### Table of elastic constant C44 and shear modulus for crystals that contain oxygen

The following table holds calculated elastic constant C44 and shear modulus for 15 crystals that contain oxygen. The calculations used MACE-MPA-0 and were run in MACE.

| crystal | structure | C44 (GPa) | shear modulus (GPa) |
|---|---|---|---|
| GeSiO3 | cubic perovskite | 181.3 | 115 |
| SnSiO3 | cubic perovskite | 161.3 | 63 |
| KSrNbPO6 | F-43m | 106.9 | 91 |
| Cd2As2O7 | Fd-3m | 90.9 | 88 |
| MgRuO3 | R3c | 80.4 | 69 |
| SrHf2PbO6 | P4/mmm | 74.9 | 90 |
| Ba3ZrRu2O9 | P4/mmm | 73.9 | 71 |
| HfRuPb2O6 | Fm-3m | 51.4 | 63 |
| MgBe3O4 | P3m1 | 50.5 | 78 |
| La2InBiO6 | P-6m2 | 46.7 | 40 |
| Rb2KTa2NbO9 | P3m1 | 31.0 | 35 |
| ScAl5Ag6O12 | P-31m | 30.1 | 65 |
| Zn2Cd2SO3 | P4/mmm | 29.2 | 37 |
| CdCu3O4 | P3m1 | 11.0 | 14 |
| NaCu3SO | R3m | 5.5 | 5 |

The elastic constant C44 and the shear modulus mostly rise together: crystals with a higher elastic constant C44 usually show a higher shear modulus. SnSiO3 and MgBe3O4 go against this tendency: SnSiO3 has the higher elastic constant C44 of the two (161.3 GPa against 50.5 GPa), yet its shear modulus, 63 GPa, is lower than that of MgBe3O4, 78 GPa. Of the crystals in the table, GeSiO3 has the highest elastic constant C44, 181.3 GPa, and NaCu3SO the lowest elastic constant C44, 5.5 GPa. The calculations say nothing about whether each of these crystals can be made. Some of them have so far existed only on paper.